Crystals that contain tungsten: mean nearest-neighbour distance and density

The table lists the mean nearest-neighbour distance and density of 19 crystals that contain tungsten, calculated with PBEsol in VASP.

```
crystal            mean nearest-neighbour distance (Å)  density (g/cm³)
HfNb2WN2 (P4mm)                                   2.18             12.3
Ni2Pt2WMo3 (Pmm2)                                 2.67             14.5
WMoC2 (Pmc2_1)                                    2.19             12.3
W3PN2 (R32)                                       2.18             14.4
Ga4W (Immm)                                       2.44              9.1
HfTa2WMo2C6 (Pm)                                  2.16             12.7
Hf2TiWO8 (Cmm2)                                   2.00              8.5
TiNbVWO8 (Pmmm)                                   1.97              6.5
Al5PtW2 (P4/mmm)                                  2.71              9.7
HfVIrWO8 (Pmmm)                                   1.96              9.1
WP (rock salt)                                    2.46             12.0
Ba2CaWSe6 (I4/m)                                  2.68              5.9
NbW2Si3Ge3 (I4mm)                                 2.65              9.7
VWGe4 (C2/m)                                      2.65             10.0
RuWO5 (Amm2)                                      1.88              6.8
W2Mo5N7 (P-6m2)                                   2.16             11.2
ScWC2 (P6_3/mmc)                                  2.19              9.6
NbAl10W (P312)                                    2.75              4.9
Ti3WSi2Ge2 (Pmm2)                                 2.63              7.3
```

- No systematic dependence of the density on the mean nearest-neighbour distance is apparent.
- Of the entries, 4 contain molybdenum. Their mean density is 12.7 g/cm³, compared with 9.1 g/cm³ for the remainder.
- Of all entries, the density is highest for Ni2Pt2WMo3, at 14.5 g/cm³, and lowest for NbAl10W, at 4.9 g/cm³.
- For Ni2Pt2WMo3 and NbW2Si3Ge3 the mean nearest-neighbour distance nearly matches (2.67 Å, 2.65 Å), while the density clearly does not (14.5 g/cm³, 9.7 g/cm³).